Below are 6 silicon-doped crystals that contain molybdenum with their substitution energy, change in volume per atom, distance to the site's neighbours and density of states near the Fermi level. All values come from r2SCAN calculations run in the unnamed plane-wave code.

```
crystal   crystal structure                      defect  substitution energy (eV)  change in volume (%)  mean distance to neighbours (Å)  DOS within 0.4 eV of the Fermi level (states/eV per atom)
Mo2C                  P-31m  Si-doped, cell of 27 atoms                      2.73                  3.34                           2.4360                                                       0.57
CrMoCN                P-6m2  Si-doped, cell of 32 atoms                      2.37                  3.26                           2.2738                                                       0.43
Al5Mo                  R-3c  Si-doped, cell of 48 atoms                      0.75                 -0.41                           2.7588                                                       0.27
NbAl10Mo                R-3  Si-doped, cell of 48 atoms                      0.55                 -0.45                           2.7842                                                       0.21
TiAl4Mo                Amm2  Si-doped, cell of 36 atoms                      0.16                 -0.39                           2.7893                                                       0.55
GaMo2C             P6_3/mmc  Si-doped, cell of 32 atoms                      0.04                 -0.42                           2.8589                                                       0.54
```

Crystals with a larger change in volume per atom mostly have a higher substitution energy as well. Si-doped TiAl4Mo goes against this tendency. Its change in volume per atom is larger than that of Si-doped Al5Mo (-0.39 % against -0.41 %), yet its substitution energy is lower (0.16 eV against 0.75 eV). The pure elements serve as the reservoir for added or removed atoms, and all defects are neutral.